Calculated lattice parameter c, volume per atom and Fermi velocity for crystals of the WC type

We ran vdW-DF-C09 calculations in SIESTA 5.4.2 on 10 crystals of the WC type, and the table shows the resulting lattice parameter c, volume per atom and Fermi velocity.

```
crystal  c (Å)  volume per atom (Å³)  mean Fermi velocity (×10⁵ m/s)
NiPt      4.21                13.137                             2.4
MoP       3.20                14.349                             6.3
TaC       2.86                11.389                             3.8
MoC       2.82                10.262                             5.6
NbC       2.87                11.450                             3.7
RuW       4.43                14.651                             5.2
RhW       4.42                14.654                             4.9
NbP       3.34                15.773                             3.1
WP        3.21                14.475                             6.9
TaP       3.33                15.633                             3.6
```

- There is a general tendency for the volume per atom to be larger in crystals whose lattice parameter c is larger, with some exceptions.
- One exception to this is RuW, which has a larger lattice parameter c than NbP (4.43 Å against 3.34 Å), yet its volume per atom of 14.651 Å³ is smaller than the 15.773 Å³ of NbP.
- A further exception is found in NiPt and WP, where NiPt has the larger lattice parameter c of the two (4.21 Å versus 3.21 Å) while its volume per atom (13.137 Å³) is smaller than that of WP (14.475 Å³).
- Averaged over the 3 crystals that contain carbon, the volume per atom is 11.034 Å³, compared with 14.667 Å³ for the rest.
- The volume per atom ranges from 10.262 Å³ for MoC up to 15.773 Å³ for NbP.